Table of band gaps for crystals that contain oxygen

For 7 crystals that contain oxygen we calculated band gaps with PBE, using GPAW, and collected the results in the table. The mean atomic mass is fixed by the chemical formula rather than computed.

```
crystal,band gap (eV),mean atomic mass (u)
ScBi3O6 (R3),2.3,76.79
Na2Bi2SO3 (Imm2),1.5,68.00
Ba2TiRuO6 (P4/mmm),0.0,51.96
TiWO5 (Pmma),0.3,44.53
ZnGeO2 (Cmc2_1),1.3,42.50
Ca2TaVO6 (P4/mmm),0.0,40.80
Ti3InO6 (R3),0.0,35.44
```

The mean atomic mass and the band gap tend to rise together: a higher mean atomic mass usually comes with a larger band gap. The tendency does not hold for Ba2TiRuO6 and ZnGeO2. The mean atomic mass of Ba2TiRuO6 is higher, at 51.96 u against 42.50 u, but its band gap is smaller: 0.0 eV against 1.3 eV. The 3 crystals that contain titanium have a mean band gap of 0.1 eV. The others average 1.3 eV.